## A table of minimum optical phonon frequency, density, volume per atom and maximum zone-centre phonon frequency without LO shift for crystals that contain tellurium

The table below lists the minimum optical phonon frequency, density, volume per atom and maximum zone-centre phonon frequency without LO shift of 9 crystals that contain tellurium, all calculated with PET-OMat-S in UPET.

```json
[
  {"crystal": "Mg2ZnTeSe2", "structure": "P-3m1", "min. optical phonon at Γ (cm⁻¹)": 30.0, "density (g/cm³)": 4.97, "volume per atom (Å³)": 22.264, "max. phonon at Γ, no LO shift (cm⁻¹)": 264.1},
  {"crystal": "MgMn3Te4", "structure": "P-43m", "min. optical phonon at Γ (cm⁻¹)": 47.4, "density (g/cm³)": 4.41, "volume per atom (Å³)": 32.948, "max. phonon at Γ, no LO shift (cm⁻¹)": 234.9},
  {"crystal": "Cd3TeSeS", "structure": "Imm2", "min. optical phonon at Γ (cm⁻¹)": 35.4, "density (g/cm³)": 5.21, "volume per atom (Å³)": 30.599, "max. phonon at Γ, no LO shift (cm⁻¹)": 231.7},
  {"crystal": "GeBi2Te2S2", "structure": "I-4m2", "min. optical phonon at Γ (cm⁻¹)": -155.8, "density (g/cm³)": 6.73, "volume per atom (Å³)": 28.560, "max. phonon at Γ, no LO shift (cm⁻¹)": 223.6},
  {"crystal": "Cd7Te3Se3S", "structure": "Cm", "min. optical phonon at Γ (cm⁻¹)": -49.8, "density (g/cm³)": 6.61, "volume per atom (Å³)": 25.816, "max. phonon at Γ, no LO shift (cm⁻¹)": 193.5},
  {"crystal": "Mn3Cd2Te5", "structure": "R3m", "min. optical phonon at Γ (cm⁻¹)": 20.2, "density (g/cm³)": 5.05, "volume per atom (Å³)": 33.822, "max. phonon at Γ, no LO shift (cm⁻¹)": 190.8},
  {"crystal": "MnGe4Te3Se2", "structure": "I4mm", "min. optical phonon at Γ (cm⁻¹)": -97.1, "density (g/cm³)": 5.79, "volume per atom (Å³)": 25.394, "max. phonon at Γ, no LO shift (cm⁻¹)": 180.4},
  {"crystal": "GeSn2Te2Se", "structure": "P-3m1", "min. optical phonon at Γ (cm⁻¹)": -58.2, "density (g/cm³)": 6.12, "volume per atom (Å³)": 29.146, "max. phonon at Γ, no LO shift (cm⁻¹)": 149.0},
  {"crystal": "CuSbTe2", "structure": "R-3m", "min. optical phonon at Γ (cm⁻¹)": 29.5, "density (g/cm³)": 7.05, "volume per atom (Å³)": 25.952, "max. phonon at Γ, no LO shift (cm⁻¹)": 145.0}
]
```

Where the maximum zone-centre phonon frequency without LO shift is higher, the density is mostly lower. Against this trend, GeBi2Te2S2 has a higher maximum zone-centre phonon frequency without LO shift than MnGe4Te3Se2 (223.6 cm⁻¹ and 180.4 cm⁻¹), but a density that is higher, 6.73 g/cm³ as opposed to 5.79 g/cm³.

The density spans from 4.41 g/cm³ for MgMn3Te4 up to 7.05 g/cm³ for CuSbTe2. The 3 crystals that contain manganese have a mean density of 5.08 g/cm³, the others one of 6.12 g/cm³. Cd7Te3Se3S and Mn3Cd2Te5 have nearly the same maximum zone-centre phonon frequency without LO shift, 193.5 cm⁻¹ and 190.8 cm⁻¹, but clearly different density, 6.61 g/cm³ and 5.05 g/cm³.

Imaginary phonon frequencies appear in the table with a negative sign. Their presence indicates that the structure, as given, is not a stable form.